### Table of crystals that contain lithium with their elastic constant C11 and linear thermal expansion coefficient at 300 K

For 14 crystals that contain lithium, the table gives elastic constant C11 and linear thermal expansion coefficient at 300 K. Everything in it was computed with PET-OMAD-S in UPET.

| crystal | structure | C11 (GPa) | linear thermal expansion at 300 K (×10⁻⁶/K) |
|---|---|---|---|
| LiNbO2 | P6_3/mmc | 426.89 | 12.9 |
| LiPt | WC type | 313.35 | 8.2 |
| LiGa2Ir | Heusler | 137.57 | 13.9 |
| LiGa2Ru | Heusler | 131.53 | 14.8 |
| LiIn2Ru | Heusler | 130.40 | 12.9 |
| Li2GaRh | F-43m | 112.35 | 14.5 |
| LiCu2Ge | Heusler | 111.42 | 24.1 |
| LiZn3 | P6_3/mmc | 104.03 | 34.0 |
| LiZnCu2 | Heusler | 94.03 | 21.5 |
| Li2PdSb | F-43m | 81.18 | 19.5 |
| Li2InPd | F-43m | 73.52 | 18.9 |
| Li2AuSn | F-43m | 73.29 | 21.1 |
| Li2CuSn | F-43m | 72.89 | 23.0 |
| LiHF2 | R-3m | 70.13 | 37.5 |

The elastic constant C11 ranges from 70.13 GPa for LiHF2 up to 426.89 GPa for LiNbO2. Broadly, the crystals with a higher elastic constant C11 are the ones with a smaller linear thermal expansion coefficient at 300 K, though there are exceptions. It doesn't hold for LiCu2Ge and Li2InPd. With 111.42 GPa against 73.52 GPa, LiCu2Ge has the higher elastic constant C11 of the two, yet its linear thermal expansion coefficient at 300 K (24.1 ×10⁻⁶/K) is larger than that of Li2InPd (18.9 ×10⁻⁶/K).